**Volume per atom and density of crystals of space group I4mm**

I ran PBE calculations in VASP for 11 crystals of space group I4mm and collected their volume per atom and density in the table below. The mean atomic mass in the table is not a calculated result. It follows directly from the chemical formula.

| crystal | volume per atom (Å³) | mean atomic mass (u) | density (g/cm³) |
|---|---|---|---|
| PbS | 27.21 | 119.6 | 7.30 |
| InSb | 29.08 | 118.3 | 6.75 |
| ZrWSi | 17.23 | 101.0 | 9.74 |
| NbAs | 18.35 | 83.9 | 7.59 |
| La2NbO5 | 15.70 | 56.3 | 5.96 |
| GaP | 18.43 | 50.3 | 4.54 |
| Si4Se3 | 27.14 | 49.9 | 3.05 |
| PrBe3Si | 14.70 | 39.2 | 4.43 |
| Mg3ZnC | 17.62 | 30.1 | 2.83 |
| LiCl | 17.09 | 21.2 | 2.06 |
| LiBC3 | 6.52 | 10.8 | 2.74 |

Sorting the table by density puts most crystals in a similar order by mean atomic mass, so a higher density usually means a higher mean atomic mass. An example against the trend: ZrWSi has a higher density than PbS, 9.74 g/cm³ compared with 7.30 g/cm³, and still a lower mean atomic mass, 101.0 u compared with 119.6 u. The volume per atom of PbS is 27.21 Å³, while that of ZrWSi is 17.23 Å³. This is why PbS is less dense than ZrWSi despite its heavier atoms. With PBE, volumes usually come out slightly too large and densities correspondingly slightly too low.